The table lists the ionisation energy, band gap and electron affinity of 8 films that contain boron, all calculated with r2SCAN+rVV10 in VASP 6.6.1. Structural relaxation preceded these calculations and was done with r2SCAN.

| crystal | crystal structure | film | ionisation energy (eV) | band gap (eV) | electron affinity (eV) |
|---|---|---|---|---|---|
| BP(110) | zinc blende | 9.6 Å | 5.8 | 0.7 | 5.071 |
| InBP2(11-20) | R3m | 7.3 Å | 5.2 | 0.8 | 4.411 |
| AlBSb2(11-20) | R3m | 8.0 Å | 5.0 | 0.6 | 4.397 |
| AlBSbN(11-20) | P3m1 | 6.8 Å | 4.5 | 0.6 | 3.952 |
| BN(110) | zinc blende | 11.5 Å | 6.9 | 3.1 | 3.870 |
| GaBN2(11-20) | P3m1 | 8.6 Å | 5.4 | 2.4 | 2.972 |
| TlBS3(010) | P2_1/c | 17.6 Å | 4.9 | 2.1 | 2.826 |
| AlBN2(11-20) | P3m1 | 8.6 Å | 5.4 | 3.2 | 2.208 |

No crystal in the table exceeds BP(110) in electron affinity (5.071 eV), and none falls below AlBN2(11-20) (2.208 eV). Sorting the table by electron affinity shows the band gap decreasing for the most part. A departure from this is found for InBP2(11-20) and AlBSbN(11-20). Although the electron affinity of InBP2(11-20) is larger (4.411 eV versus 3.952 eV), its band gap is larger (0.8 eV versus 0.6 eV).